**Crystals of space group Pbam: mean nearest-neighbour distance and band gap**

Below are the mean nearest-neighbour distance and band gap of 15 crystals of space group Pbam. The calculations used r2SCAN as implemented in VASP 6.6.1.

| crystal | mean nearest-neighbour distance (Å) | band gap (eV) |
|---|---|---|
| Nb2Pd3Te8 | 2.66 | 0.3 |
| Ti3Rh5 | 2.56 | 0.0 |
| Nb2Pd3Se8 | 2.48 | 0.7 |
| Nb2Se5 | 2.42 | 0.3 |
| Nb2Pd3S8 | 2.36 | 0.8 |
| Ba2PbO4 | 2.34 | 1.6 |
| Sr2PbO4 | 2.29 | 1.8 |
| Nb2S5 | 2.29 | 0.6 |
| Cd2PbO4 | 2.21 | 0.2 |
| Ca2SnO4 | 2.16 | 3.5 |
| PbZrO3 | 2.16 | 3.2 |
| Cd2SnO4 | 2.13 | 1.1 |
| Ca2GeO4 | 2.03 | 3.4 |
| Ta2O5 | 1.86 | 3.5 |
| Mg2SiO4 | 1.86 | 5.5 |

Mg2SiO4 has the largest band gap in the table, 5.5 eV, and Ti3Rh5 has the smallest band gap, 0.0 eV. Crystals with a larger mean nearest-neighbour distance mostly have a smaller band gap. Nb2Pd3Se8 and Cd2PbO4 go against this tendency. Nb2Pd3Se8 has the larger mean nearest-neighbour distance (2.48 Å against 2.21 Å), yet its band gap is larger: 0.7 eV against 0.2 eV. The mean nearest-neighbour distance hardly separates Ca2SnO4 (2.16 Å) from Cd2SnO4 (2.13 Å). Their band gaps, 3.5 eV and 1.1 eV, are clearly apart. The band gap decreases at every step of the series Nb2Pd3S8 0.8 eV, Nb2Pd3Se8 0.7 eV, Nb2Pd3Te8 0.3 eV, where only one element changes down a group. For the 9 entries that contain oxygen, the mean band gap comes to 2.6 eV. The other entries average 0.5 eV.